# Crystals that contain barium: transverse speed of sound and mean nearest-neighbour distance

Unnamed-code calculations with PBEsol gave the transverse speed of sound and mean nearest-neighbour distance of the 10 crystals that contain barium set out in the table.

| crystal | transverse speed of sound (km/s) | mean nearest-neighbour distance (Å) |
|---|---|---|
| BaNaTa2O6 (P4/mmm) | 3.72 | 2.1713 |
| Ba2ZnAsN (P2_1/m) | 2.07 | 2.3367 |
| Ba3ZnO (Pm-3m) | 1.64 | 2.9072 |
| BaSrCu2Ge6 (Amm2) | 2.44 | 2.6374 |
| Ba2TiMoO6 (Fm-3m) | 4.01 | 2.1575 |
| BaSr2CaSb2O (I4mm) | 2.22 | 2.7938 |
| Ba2SnAs2 (Cmc2_1) | 1.82 | 2.9095 |
| BaZnO2 (Cmcm) | 2.72 | 2.1619 |
| Ba2SbPO6 (Fm-3m) | 3.32 | 2.0263 |
| Ba2LiReO6 (Fm-3m) | 2.62 | 2.1016 |

Where the mean nearest-neighbour distance is larger, the transverse speed of sound is mostly lower, though not in every case. It does not hold for BaNaTa2O6 against Ba2LiReO6: mean nearest-neighbour distance 2.1713 Å against 2.1016 Å, but transverse speed of sound 3.72 km/s against 2.62 km/s, so the transverse speed of sound of BaNaTa2O6 is higher. Transverse speed of sound runs from 1.64 km/s for Ba3ZnO up to 4.01 km/s for Ba2TiMoO6.